This table covers 18 crystals that contain aluminium. For each, the estimated Vickers hardness, elastic constant C13 and Debye temperature were computed with GFN1-xTB. Tblite was used.

```
crystal            estimated Vickers hardness (GPa)  C13 (GPa)  elastic Debye temperature (K)
Al2Ga2BP5 (R3m)                                 5.8         44                            441
Al2InP3 (P3m1)                                  4.7         43                            368
AlInP2 (I-42d)                                  4.6         55                            340
AlGa4As4N (R3m)                                 4.2         37                            288
Al4As3P (R3m)                                   4.6         40                            351
Al5As2P3 (R3m)                                  5.1         38                            406
AlGa3SbP3 (P3m1)                                4.1         36                            304
AlGa4SbAs4 (R3m)                                3.8         33                            259
Al4GaAs5 (I-4)                                  4.3         53                            310
AlIn3P4 (P-4m2)                                 3.9         58                            287
Al3Ga2As4P (R3m)                                4.7         36                            325
Al4As3P (P3m1)                                  4.5         36                            350
Al2In3P5 (R3m)                                  4.2         43                            314
Al4SbAsP2 (P-42m)                               3.6         47                            312
Al3In4P7 (R3m)                                  4.3         44                            318
AlIn3P3N (P3m1)                                 3.6         44                            275
AlGa4As4P (R3m)                                 4.7         32                            303
Al4Ga3As7 (R3m)                                 4.3         38                            300
```

A clear link between elastic constant C13 and estimated Vickers hardness is not seen here. At the top of the range in elastic constant C13 stands AlIn3P4, with 58 GPa. At the bottom stands AlGa4As4P, with 32 GPa. A mean elastic constant C13 of 48 GPa is obtained for the 6 crystals that contain indium. The remaining crystals give 39 GPa.